Here we collect calculated values of the maximum shift of a host atom and outward shift of the neighbours for 13 point defects in crystals that contain tellurium. Every value comes from PBE+D3(BJ) calculations run in GPAW.

```
crystal      crystal structure                                                                                        defect  max. shift of a host atom (Å)  mean outward shift of neighbours (Å)
Ga2TeSe                  P-3m1                                                                  Te vacancy, cell of 31 atoms                           0.31                                 −0.30
TaNbTe2S2                P-6m2                                                                  Te vacancy, cell of 23 atoms                           0.24                                 −0.19
BiTeCl                  P6_3mc                                                                  Cl vacancy, cell of 23 atoms                           0.26                                 −0.15
GaTlGe2Te2                 R3m                                                           Ge-on-Tl antisite, cell of 24 atoms                           0.20                                 −0.14
Bi3Te2Se                  P3m1                                                    Bi vacancy (site 2 of 6), cell of 35 atoms                           0.27                                 −0.10
GaInTe2                  P-6m2                                            In-on-Te antisite (next to 3 Ga), cell of 32 atoms                           0.15                                 −0.10
HfGeTe4                 Cmc2_1                                                                  Ge vacancy, cell of 35 atoms                           0.20                                 −0.10
W2Mo2TeS7                 P3m1                                           Mo vacancy (next to 3 S and 3 Te), cell of 35 atoms                           0.21                                 −0.05
W2Mo2TeSe7                P3m1                                                   Mo vacancy (next to 6 Se), cell of 35 atoms                           0.06                                 −0.02
Mo4Te2Se3S3               P3m1                                              Se-on-S antisite (site 1 of 3), cell of 36 atoms                           0.04                                  0.04
HfSiTe                  P4/nmm                                                           Te-on-Si antisite, cell of 24 atoms                           0.14                                  0.10
W3MoTe8                     Pm                                                    Te vacancy (site 1 of 8), cell of 23 atoms                           0.32                                  0.13
Ga4Te3Se                  P3m1  Se-on-Ga antisite (site 4 of 4), +2.25% biaxial strain in the (0001) plane, cell of 32 atoms                           0.99                                  0.20
```

The maximum shift of a host atom and the outward shift of the neighbours show no obvious connection across these crystals.